Computed Fermi velocity, volume per atom, maximum zone-centre phonon frequency without LO shift and minimum optical phonon frequency for a set of crystals that contain copper

Using PBE as implemented in VASP 6.6.1, we computed the Fermi velocity, volume per atom, maximum zone-centre phonon frequency without LO shift and minimum optical phonon frequency of 7 crystals that contain copper, and the table shows them side by side.

```
crystal	mean Fermi velocity (×10⁵ m/s)	volume per atom (Å³)	max. phonon at Γ, no LO shift (cm⁻¹)	min. optical phonon at Γ (cm⁻¹)
TiCuRuW (P4mm)	3.631	14.615	263	160.98
AlNiCuW (P4mm)	4.350	13.112	301	131.56
Al2CoCu (P-6m2)	4.172	13.046	354	110.08
CuIrW2 (Pmm2)	3.958	14.678	223	80.95
CuIr (P-3m1)	3.996	13.578	232	73.28
Cu2PF (P-4m2)	5.840	14.718	396	-36.67
CaCuSe2 (P4/mmm)	6.720	23.502	229	-36.99
```

Crystals with a higher minimum optical phonon frequency tend to have a smaller volume per atom. One pair that goes against it is TiCuRuW and Al2CoCu. Although TiCuRuW has the higher minimum optical phonon frequency, 160.98 cm⁻¹ compared with 110.08 cm⁻¹, its volume per atom of 14.615 Å³ is larger than the 13.046 Å³ of Al2CoCu. The largest volume per atom in the table belongs to CaCuSe2, at 23.502 Å³, and the smallest volume per atom to Al2CoCu, at 13.046 Å³. Cu2PF and CaCuSe2 have nearly the same minimum optical phonon frequency, −36.67 cm⁻¹ and −36.99 cm⁻¹, yet their volumes per atom differ clearly: 14.718 Å³ against 23.502 Å³.

With PBE, crystals usually come out slightly too large, so their densities are slightly too low. Where the table lists a frequency below zero, the frequency is in fact imaginary. The structure in this form is therefore not stable.